For this report I calculated the density and lattice parameter a of 8 crystals of space group P6/mmm that contain bismuth with r2SCAN, using VASP 6.6.1, and the results are collected in the table. Unlike the other columns, the mean atomic mass comes from the formula and not from the calculations.

| crystal | density (g/cm³) | mean atomic mass (u) | a (Å) |
|---|---|---|---|
| TlBi2 | 10.702 | 207 | 5.7084 |
| Ag2Bi | 10.560 | 142 | 4.8965 |
| AgBi2 | 10.289 | 175 | 5.5296 |
| InBi2 | 9.409 | 178 | 5.7227 |
| Cd2Bi | 9.105 | 145 | 4.9662 |
| In2Bi | 8.369 | 146 | 5.5681 |
| MgBi2 | 8.177 | 147 | 5.6658 |
| Mg2Bi | 5.526 | 86 | 5.0959 |

In general I found that a higher mean atomic mass goes together with a larger lattice parameter a, but not in every case. An example that breaks the pattern is TlBi2 compared with InBi2. Its mean atomic mass (207 u) is higher than that of InBi2 (178 u), and still its lattice parameter a (5.7084 Å) is smaller than the 5.7227 Å of InBi2. I found the largest lattice parameter a for InBi2, at 5.7227 Å, while the smallest belongs to Ag2Bi, at 4.8965 Å.